# A table of crystals that contain palladium with density and transverse speed of sound

The density and transverse speed of sound below are computed values. We got them with EAM in LAMMPS, for 20 crystals that contain palladium.

```json
[
  {"crystal": "Fe2Ni5Pd", "structure": "I4/mmm", "density (g/cm³)": 9.1, "transverse speed of sound (km/s)": 2.60},
  {"crystal": "NiPd", "structure": "P4/mmm", "density (g/cm³)": 10.4, "transverse speed of sound (km/s)": 2.18},
  {"crystal": "FeNiPdPt", "structure": "Pmm2", "density (g/cm³)": 13.3, "transverse speed of sound (km/s)": 2.03},
  {"crystal": "Ni2Pd", "structure": "C2/c", "density (g/cm³)": 10.0, "transverse speed of sound (km/s)": 2.23},
  {"crystal": "FeNi6Pd", "structure": "P4/mmm", "density (g/cm³)": 9.3, "transverse speed of sound (km/s)": 2.68},
  {"crystal": "Ta8Pd", "structure": "I4/mmm", "density (g/cm³)": 16.0, "transverse speed of sound (km/s)": 1.99},
  {"crystal": "Ag2Pd7", "structure": "P-31m", "density (g/cm³)": 11.7, "transverse speed of sound (km/s)": 1.92},
  {"crystal": "Fe2PdPt", "structure": "Pmmm", "density (g/cm³)": 13.2, "transverse speed of sound (km/s)": 2.09},
  {"crystal": "Co10Ag3Pd", "structure": "Pm", "density (g/cm³)": 9.4, "transverse speed of sound (km/s)": 2.39},
  {"crystal": "Fe2Ni4PdPt", "structure": "Pmmm", "density (g/cm³)": 11.3, "transverse speed of sound (km/s)": 2.20},
  {"crystal": "NiPd", "structure": "NiAs type", "density (g/cm³)": 10.4, "transverse speed of sound (km/s)": 2.04},
  {"crystal": "Co2NiPd", "structure": "P2_1/m", "density (g/cm³)": 9.6, "transverse speed of sound (km/s)": 2.38},
  {"crystal": "CoNi2Pd", "structure": "P4/mmm", "density (g/cm³)": 9.7, "transverse speed of sound (km/s)": 2.40},
  {"crystal": "Co3Ni3Pd2", "structure": "Pm", "density (g/cm³)": 9.7, "transverse speed of sound (km/s)": 2.41},
  {"crystal": "FeNiPdPt", "structure": "P2/m", "density (g/cm³)": 13.4, "transverse speed of sound (km/s)": 1.99},
  {"crystal": "FeCo2Pd3", "structure": "Pmm2", "density (g/cm³)": 10.3, "transverse speed of sound (km/s)": 2.33},
  {"crystal": "Co2Ni2Cu3Pd", "structure": "Pmm2", "density (g/cm³)": 9.3, "transverse speed of sound (km/s)": 2.38},
  {"crystal": "Ni12Pd2Pt", "structure": "C2/m", "density (g/cm³)": 10.5, "transverse speed of sound (km/s)": 2.51},
  {"crystal": "Fe6CoNi2Pd2Pt", "structure": "Cm", "density (g/cm³)": 10.4, "transverse speed of sound (km/s)": 2.12},
  {"crystal": "Co2NiPd", "structure": "Cmmm", "density (g/cm³)": 9.6, "transverse speed of sound (km/s)": 2.47}
]
```

Put the transverse speed of sound next to the density. Mostly, when one goes up, the other goes down. Here's an exception. The transverse speed of sound of Ni12Pd2Pt, 2.51 km/s, is higher than the 2.38 km/s of Co2NiPd (P2_1/m). Even so, the density of Ni12Pd2Pt is higher: 10.5 g/cm³, where Co2NiPd (P2_1/m) has 9.6 g/cm³. The transverse speed of sound of Fe2PdPt is 2.09 km/s. For Fe6CoNi2Pd2Pt it's 2.12 km/s. Almost the same. But the density is 13.2 g/cm³ for one and 10.4 g/cm³ for the other. For the density, the two ends are Ta8Pd at 16.0 g/cm³ and Fe2Ni5Pd at 9.1 g/cm³. Now group them. Crystals that contain cobalt: 8 of them, mean density 9.8 g/cm³. All the others: mean density 11.6 g/cm³.